For 9 crystals with the rutile structure, this entry gives volume per atom, lattice parameter c and density as obtained from PBE+D3(BJ) calculations in VASP 6.6.1. The column of mean atomic masses is taken from the formulas and not from the calculations.

| crystal | volume per atom (Å³) | mean atomic mass (u) | c (Å) | density (g/cm³) |
|---|---|---|---|---|
| CrBr2 | 25.18 | 70.60 | 3.795 | 4.66 |
| SiSe2 | 20.83 | 62.01 | 3.615 | 4.94 |
| AuO2 | 12.01 | 76.32 | 3.410 | 10.55 |
| SiS2 | 17.00 | 30.74 | 3.334 | 3.00 |
| SnO2 | 12.41 | 50.24 | 3.234 | 6.72 |
| ZnF2 | 12.00 | 34.46 | 3.179 | 4.77 |
| MnO2 | 9.41 | 28.98 | 2.873 | 5.11 |
| WO2 | 11.17 | 71.95 | 2.695 | 10.69 |
| SiO2 | 7.90 | 20.03 | 2.685 | 4.21 |

Of the crystals listed, CrBr2 has the largest volume per atom, 25.18 Å³, and SiO2 the smallest, 7.90 Å³. The lattice parameter c and the volume per atom mostly rise together in this table. Against the trend, AuO2 combines a larger lattice parameter c than SiS2 (3.410 Å versus 3.334 Å) with a smaller volume per atom (12.01 Å³ versus 17.00 Å³). Down one group of the periodic table, with only one element changed, the volume per atom rises at each step: SiO2 7.90 Å³, SiS2 17.00 Å³, SiSe2 20.83 Å³.